**Calculated values of density of states near the Fermi level and volume per atom for crystals of two elements**

For 7 crystals of two elements, the density of states near the Fermi level and volume per atom were calculated with PW91 using ABINIT 10.8.3. The results are tabulated below.

```
crystal  structure  DOS within 0.2 eV of the Fermi level (states/eV per atom)  volume per atom (Å³)
ScN      rock salt                                                       0.02                 11.47
Ta2C     CdI2 type                                                       0.24                 13.96
TiOs     CsCl type                                                       0.19                 14.81
HfOs     CsCl type                                                       0.14                 17.26
ZrOs     CsCl type                                                       0.20                 17.66
SrAu2       P6/mmm                                                       0.32                 26.04
BaSi          Cmcm                                                       0.33                 31.55
```

Of all entries, BaSi gave the largest volume per atom (31.55 Å³) and ScN the smallest (11.47 Å³). The volume per atom mostly rose with the density of states near the Fermi level across the table. Ta2C and HfOs went against this tendency. Ta2C had the higher density of states near the Fermi level (0.24 states/eV per atom against 0.14 states/eV per atom), yet its volume per atom (13.96 Å³) was smaller than that of HfOs (17.26 Å³). The series TiOs 14.81 Å³, ZrOs 17.66 Å³, HfOs 17.26 Å³ differed in one element only, taken down a group, yet the volume per atom went up at some steps and down at others.